This table contains minimum direct gap and ionisation energy of 9 films that contain carbon. The values come from PBE calculations run in Quantum ESPRESSO 7.5.

| crystal | crystal structure | film | minimum direct gap (eV) | ionisation energy (eV) |
|---|---|---|---|---|
| K2PdC2(11-20) | P-3m1 | 7.8 Å | 0.89 | 2.955 |
| Li3LaSeC(11-20) | P3m1 | 6.1 Å | 1.02 | 3.153 |
| GePb3C2(11-20) | P3m1 | 6.0 Å | 0.37 | 3.688 |
| Si2Ge2SnC(010) | Cm | 3.7 Å | 0.93 | 4.800 |
| Li2CN2(100) | I4/mmm | 5.6 Å | 3.43 | 4.848 |
| LiBC5(010) | Amm2 | 7.6 Å | 1.60 | 5.276 |
| CaCN2(11-20) | R-3m | 3.7 Å | 3.47 | 5.423 |
| MgCO3(110) | Pnma | 9.4 Å | 3.86 | 6.545 |
| CO2(001) | P4_12_12 | 4.2 Å | 5.32 | 9.012 |

The highest ionisation energy in the table belongs to CO2(001) (9.012 eV), the lowest to K2PdC2(11-20) (2.955 eV). Where the ionisation energy is higher, the minimum direct gap is usually larger too. Compared with K2PdC2(11-20), GePb3C2(11-20) has a higher ionisation energy (3.688 eV against 2.955 eV) but a smaller minimum direct gap (0.37 eV against 0.89 eV), contrary to the tendency. Si2Ge2SnC(010) and Li2CN2(100) are nearly matched in ionisation energy, at 4.800 eV and 4.848 eV. Their minimum direct gap values, 0.93 eV and 3.43 eV, are not.